The table below lists 8 films that contain lithium with their electron affinity, ionisation energy and minimum direct gap, all calculated with PBE0@PBE in GPAW. All structures had first been relaxed with PBEsol, and the calculations were then done on those structures.

| crystal | crystal structure | film | electron affinity (eV) | ionisation energy (eV) | minimum direct gap (eV) |
|---|---|---|---|---|---|
| Li2CO3(001) | C2/c | 11.2 Å | 0.354 | 7.97 | 7.723 |
| Li4TaAlO6(010) | Amm2 | 15.5 Å | 0.887 | 6.77 | 6.179 |
| LiAlO2(11-20) | R-3m | 7.0 Å | 1.679 | 7.34 | 5.661 |
| LiSbBr2F2(100) | Pmn2_1 | 3.9 Å | 3.011 | 7.85 | 4.841 |
| Li2Se(111) | antifluorite | 13.7 Å | 0.814 | 5.55 | 4.734 |
| Li2Ga2S3O(11-20) | – | 8 Å, O at the surface | 2.787 | 6.95 | 4.164 |
| LiGaS2(11-20) | P3m1 | 11.4 Å | 3.530 | 6.98 | 3.450 |
| Li2Ga2TeS3(11-20) | – | 8 Å, Te at the surface | 3.393 | 6.79 | 3.395 |

Crystals with a larger electron affinity mostly have a smaller minimum direct gap, although this is a tendency rather than a strict rule. An exception appears with LiAlO2(11-20) and Li2Se(111). The minimum direct gap of LiAlO2(11-20) is larger (5.661 eV, against 4.734 eV for Li2Se(111)), even though LiAlO2(11-20) has the larger electron affinity (1.679 eV, against 0.814 eV).